For each of 10 point defects in crystals that contain oxygen, the table shows the maximum atomic spin moment and maximum gap near the Fermi level. These figures were computed with HSE03, using the unnamed plane-wave code. The crystal structures were relaxed beforehand with PBEsol.

| crystal | crystal structure | defect | max. spin moment of an atom (μB) | max. gap near the Fermi level (eV) |
|---|---|---|---|---|
| ScInCu2O4 | P-3m1 | In vacancy, −1% biaxial strain in the (0001) plane, cell of 31 atoms | 0.300 | 1.733 |
| Mg3Zn2O5 | R-3m | Mg vacancy (site 2 of 2), cell of 39 atoms | 0.309 | 3.712 |
| AlGaCu2O4 | C2/m | Al vacancy, +2.4% biaxial strain in the (10-10) plane, cell of 31 atoms | 0.323 | 0.933 |
| WMoO6 | P4/nmm | N-doped, cell of 32 atoms | 0.372 | 0.918 |
| AlPO4 | I-4 | Al-on-P antisite, −1% biaxial strain in the (001) plane, cell of 30 atoms | 0.403 | 5.200 |
| Hf3N2O3 | Cmcm | Nb-doped, cell of 32 atoms | 0.459 | 2.432 |
| ScAl3O6 | R3 | Al vacancy (site 3 of 3), cell of 39 atoms | 0.505 | 5.843 |
| Cu2PdO4 | I4_1/a | Pd vacancy, cell of 27 atoms | 0.526 | 0.249 |
| BaScIO2 | Cmcm | Se-doped, cell of 30 atoms | 0.725 | 2.350 |
| HfTi3O8 | C222 | Ti vacancy (site 2 of 2), cell of 35 atoms | 0.808 | 2.059 |

The maximum gap near the Fermi level is largest for the Al vacancy in ScAl3O6, at 5.843 eV, and smallest for the Pd vacancy in Cu2PdO4, at 0.249 eV. Between the maximum atomic spin moment and the maximum gap near the Fermi level, this table shows no clear connection. The mean maximum gap near the Fermi level is 0.972 eV for the 3 crystals that contain copper and 3.216 eV for all others.